The numbers in this table are calculated, not measured: densities of states near the Fermi level for 10 crystals that contain nickel, from LAK runs in VASP. Structures come from an earlier relaxation with PBE. The column for mean atomic mass is just taken from the formula, no calculation involved.

```
crystal    structure  mean atomic mass (u)  DOS within 0.2 eV of the Fermi level (states/eV per atom)
BaNi2SiGe       I4mm                  71.1                                                       0.53
Ni3PtSi4          R3                  60.4                                                       0.36
NiPt2Si6       P-3m1                  68.6                                                       0.28
FeNi3Si2       P-3m1                  48.0                                                       0.62
CsFeNiAs2      I-4m2                  79.5                                                       0.42
Co2NiSi6       P-3m1                  38.3                                                       0.21
TiNiSi4         F222                  36.5                                                       0.54
KFeNiAs2       I-4m2                  60.7                                                       0.41
Ni3PdSi2       P-3m1                  56.4                                                       0.52
Sc2Ni2Sn      P4/mbm                  65.2                                                       0.64
```

Of all crystals in the table, Sc2Ni2Sn has the highest density of states near the Fermi level (0.64 states/eV per atom) and Co2NiSi6 the lowest density of states near the Fermi level (0.21 states/eV per atom). Knowing the mean atomic mass here doesn't tell you much about the density of states near the Fermi level.